## Table of density, mean nearest-neighbour distance and formation energy for crystals that contain hafnium

Calculations with SevenNet-0 in SevenNet 0.13.0 give the density, mean nearest-neighbour distance and formation energy of the 6 crystals that contain hafnium shown in the table.

\begin{tabular}{lrrrr}
\hline
crystal & structure & density (g/cm³) & mean nearest-neighbour distance (Å) & formation energy (eV/atom) \\
\hline
Hf2N2O & P-3m1 & 11.1 & 2.1642 & -2.14 \\
Hf3Si2 & P4/mbm & 10.8 & 2.6315 & -0.83 \\
HfTi2N3 & R32 & 8.3 & 2.1511 & -1.54 \\
ZrHfO4 & P-42\_1m & 7.1 & 2.1001 & -3.45 \\
ZrHfGe2O6 & P4/mmm & 6.1 & 2.2183 & -2.07 \\
KScHfSnO6 & Pm & 5.6 & 2.0835 & -2.59 \\
\hline
\end{tabular}

ZrHfO4 has the lowest formation energy (-3.45 eV/atom), and Hf3Si2 the highest (-0.83 eV/atom). Crystals with a larger mean nearest-neighbour distance generally have a higher formation energy. The tendency does not hold for Hf2N2O and HfTi2N3: the mean nearest-neighbour distance of Hf2N2O is larger (2.1642 Å against 2.1511 Å), while its formation energy is lower (-2.14 eV/atom against -1.54 eV/atom).